Computed electron affinity, ionisation energy and minimum direct gap, films that contain oxygen

This page collects electron affinity, ionisation energy and minimum direct gap for 7 films that contain oxygen. All values come from PBEsol calculations in GPAW. A relaxation with r2SCAN provides the crystal structures for these calculations.

```
crystal       crystal structure    film  electron affinity (eV)  ionisation energy (eV)  minimum direct gap (eV)
BaGeO3(001)          P2_12_12_1   6.4 Å                   1.625                     5.2                      3.6
Li2GeO3(100)             Cmc2_1  14.5 Å                   2.309                     6.1                      3.9
MgSiO3(001)                C2/c   4.9 Å                   2.420                     5.7                      3.3
Ga2O3(0001)                R-3c   4.5 Å                   3.849                     6.2                      2.4
HfO2(001)                  Pbca   5.0 Å                   4.259                     7.4                      3.2
SiO2(0001)               P3_221   7.3 Å                   4.314                     8.2                      3.9
AgReO4(001)              I4_1/a  11.6 Å                   5.258                     7.1                      2.0
```

At the top of the range for electron affinity stands AgReO4(001) with 5.258 eV. At the bottom stands BaGeO3(001) with 1.625 eV. The table shows a tendency for ionisation energy and electron affinity to rise together. Compare Li2GeO3(100) with MgSiO3(001): Li2GeO3(100) has the higher ionisation energy, 6.1 eV against 5.7 eV, while its electron affinity of 2.309 eV is smaller than the 2.420 eV of MgSiO3(001). Li2GeO3(100) and Ga2O3(0001) show that a similar ionisation energy (6.1 eV and 6.2 eV) can go with clearly different electron affinities (2.309 eV and 3.849 eV).